For 8 films that contain nickel, we calculated the work function, surface energy and net spin moment per atom with PBE, using VASP, and the results are collected in the table below.

```
crystal        crystal structure   film  work function (eV)  surface energy (J/m²)  net moment per atom (μB)
Sr2NiWO6(100)               I4/m  8.4 Å                 5.0                   1.02                       0.2
NiPd(10-10)                P-3m1  9.3 Å                 5.0                   1.29                       0.5
NiPd5(10-10)               P-3m1  7.2 Å                 5.0                   1.55                       0.4
CoNiPt(010)                 Imm2  3.6 Å                 4.9                   2.10                       1.1
FeCo2Ni2(110)             I4/mmm  5.3 Å                 4.7                   2.35                       1.5
VNi2(010)                   Immm  3.6 Å                 4.7                   2.77                       0.6
NiCu(110)                   C2/m  9.6 Å                 4.4                   2.01                       0.2
Fe2Ni(10-10)               P-3m1  3.5 Å                 4.1                   2.19                       2.2
```

There is a broad tendency for the surface energy to be higher in crystals whose net spin moment per atom is larger. Compare NiPd(10-10) with NiCu(110). The net spin moment per atom is larger for NiPd(10-10) (0.5 μB against 0.2 μB), but the surface energy of NiPd(10-10) is lower (1.29 J/m² against 2.01 J/m²). Of all the entries, VNi2(010) reaches the highest surface energy, 2.77 J/m², whereas Sr2NiWO6(100) shows the lowest, 1.02 J/m².